Formation energy, mean nearest-neighbour distance and density in crystals that contain antimony

Calculated with r2SCAN in GPAW 26.7.0: formation energy, mean nearest-neighbour distance and density of 12 crystals that contain antimony. The mean atomic mass is not a calculated result. It follows from the formula.

```
crystal       structure  formation energy (eV/atom)  mean nearest-neighbour distance (Å)  mean atomic mass (u)  density (g/cm³)
Ag3Sb              Pmm2                      0.1139                                2.923                111.34             9.37
Al2InBSb2As2       Amm2                     -0.0598                                2.400                 71.62             4.84
B4SbAsP2           Pmm2                     -0.1041                                2.032                 37.73             4.61
Ta3Sb             Pm-3n                     -0.1637                                2.715                166.15            15.04
In6Sb2As2PN          Cm                     -0.1696                                2.500                 93.94             5.71
Ge2Sb2Se5            Cm                     -0.1916                                2.616                 87.07             5.43
Ga2SbP            P-4m2                     -0.3028                                2.473                 73.05             4.97
PtSb2             P-3m1                     -0.3497                                2.688                146.20            10.19
Al3GaSb2As2        Amm2                     -0.3924                                2.533                 68.00             4.35
Al4SbP3            Amm2                     -0.5666                                2.411                 40.33             2.96
NaMgSb           P4/nmm                     -0.6593                                2.983                 56.35             3.42
CaAlSbS             R3m                     -1.1661                                2.515                 55.22             3.00
```

Of all entries, Ta3Sb shows the highest density (15.04 g/cm³) and Al4SbP3 the lowest (2.96 g/cm³). The table shows a tendency: a higher density goes mostly with a higher mean atomic mass. B4SbAsP2 and NaMgSb go against this. B4SbAsP2 has the higher density (4.61 g/cm³ against 3.42 g/cm³), yet its mean atomic mass is lower: 37.73 u against 56.35 u. Volume per atom decides it. For NaMgSb it is 27.37 Å³, for B4SbAsP2 only 13.60 Å³. Because density is mean atomic mass over volume per atom, NaMgSb ends up less dense than B4SbAsP2 in spite of its heavier atoms. Averaged over the 4 crystals that contain aluminium, the density comes to 3.79 g/cm³. Over the others it comes to 7.34 g/cm³.